## Computed density, formation energy and mean nearest-neighbour distance of crystals that contain zinc

The values in this table are density, formation energy and mean nearest-neighbour distance for 16 crystals that contain zinc, calculated in MACE at the MACE-MPA-0 level.

| crystal | density (g/cm³) | formation energy (eV/atom) | mean nearest-neighbour distance (Å) |
|---|---|---|---|
| Zn2PHO5 (P-1) | 3.93 | -1.90 | 1.5264 |
| Zn2CdTe3 (Imm2) | 5.42 | -0.49 | 2.7161 |
| Zn2CdS3 (I-4m2) | 4.25 | -0.75 | 2.4021 |
| Zn2CdSe3 (Imm2) | 5.17 | -0.69 | 2.5204 |
| MgZnSn2O4 (Pmmm) | 5.92 | -1.36 | 2.1486 |
| ZnCdGe2O4 (Pm) | 5.36 | -1.21 | 2.0354 |
| Zn2As2O7 (C2/m) | 4.72 | -1.44 | 1.7762 |
| Zn2PBr (R-3m) | 5.07 | -0.29 | 2.6014 |
| Zn2CdTe2Se (Cm) | 5.37 | -0.54 | 2.5986 |
| ZnCdO2 (R-3m) | 7.37 | -1.26 | 2.2376 |
| ZnGeSnO4 (Pmma) | 5.64 | -1.45 | 2.0671 |
| MgZnO2 (Ima2) | 4.11 | -2.16 | 1.9903 |
| MgZnCd2Te4 (Cm) | 4.97 | -0.58 | 2.7737 |
| ZnHg2Te3 (Imm2) | 6.82 | -0.28 | 2.7531 |
| Mg3Zn2HgO6 (C2) | 5.28 | -1.95 | 2.0166 |
| Zn3Ni3Sn2 (Pmm2) | 8.48 | -0.06 | 2.5622 |

Crystals with a higher formation energy tend to have a larger mean nearest-neighbour distance as well, though this is a tendency rather than a strict rule. Zn3Ni3Sn2 and MgZnCd2Te4 are a case where the trend breaks. Although Zn3Ni3Sn2 has the higher formation energy, at -0.06 eV/atom versus -0.58 eV/atom, its mean nearest-neighbour distance is smaller, at 2.5622 Å versus 2.7737 Å. The 8 crystals that contain oxygen have a mean formation energy of -1.59 eV/atom, while the rest average -0.46 eV/atom. Zn3Ni3Sn2 has the highest formation energy, at -0.06 eV/atom, while MgZnO2 has the lowest, at -2.16 eV/atom.